Here we have 9 point defects in crystals that contain magnesium, and for each one the gap between filled and empty levels and maximum atomic spin moment were calculated with HSE06, using VASP 6.6.1. The starting point is a set of structures relaxed with LDA, a different method from the one behind these results.

| crystal | crystal structure | defect | gap between filled and empty levels (eV) | max. spin moment of an atom (μB) |
|---|---|---|---|---|
| Mg2TiGeO6 | R3 | Bi-doped, cell of 40 atoms | 1.375 | 0.185 |
| Mg7ZnO8 | Cmmm | N-doped, cell of 32 atoms | 1.538 | 0.392 |
| Mg2Zn3O5 | Cm | Ag-doped, cell of 30 atoms | 0.883 | 0.381 |
| Mg3Zn2O5 | C2/m | Cu-doped, cell of 30 atoms | 2.725 | 0.758 |
| Mg2Cd2SeS3 | Pmm2 | 25% Bi | 0.231 | 0.357 |
| Mg3MnTe4 | P-4m2 | Mn interstitial, cell of 33 atoms | 1.050 | 4.367 |
| MgTiBi2O6 | R3 | Ti-on-Bi antisite (site 2 of 2), cell of 30 atoms | 1.008 | 0.627 |
| MgSnN2 | R3m | Sn vacancy, cell of 63 atoms | 0.347 | 1.059 |
| Mg3Zn2CdO6 | P3m1 | 4.17% N | 0.000 | 0.541 |

As far as this table goes, the gap between filled and empty levels and the maximum atomic spin moment have no clear connection.